## Computed mean nearest-neighbour distance, density and net spin moment per atom, crystals that contain vanadium

Below are mean nearest-neighbour distance, density and net spin moment per atom for 7 crystals that contain vanadium. All values come from r2SCAN calculations run in VASP.

```
crystal,structure,mean nearest-neighbour distance (Å),density (g/cm³),net moment per atom (μB)
VPb2O4,I4/mmm,2.12,9.26,0.143
V2IrRuO6,R3,1.98,7.90,0.300
TaVO4,Pmmm,1.98,7.36,0.314
Zr3V2N5,Immm,2.21,6.61,0.447
VTe2,Pa-3,2.82,6.49,1.000
VMoO5,P4/n,1.72,4.09,0.143
Ti3VO8,Cm,1.84,3.77,0.083
```

In general, the mean nearest-neighbour distance increases with the net spin moment per atom, though not in every case. The trend does not always hold. V2IrRuO6 has a larger net spin moment per atom than VPb2O4 (0.300 μB against 0.143 μB), yet its mean nearest-neighbour distance is smaller: 1.98 Å compared with 2.12 Å.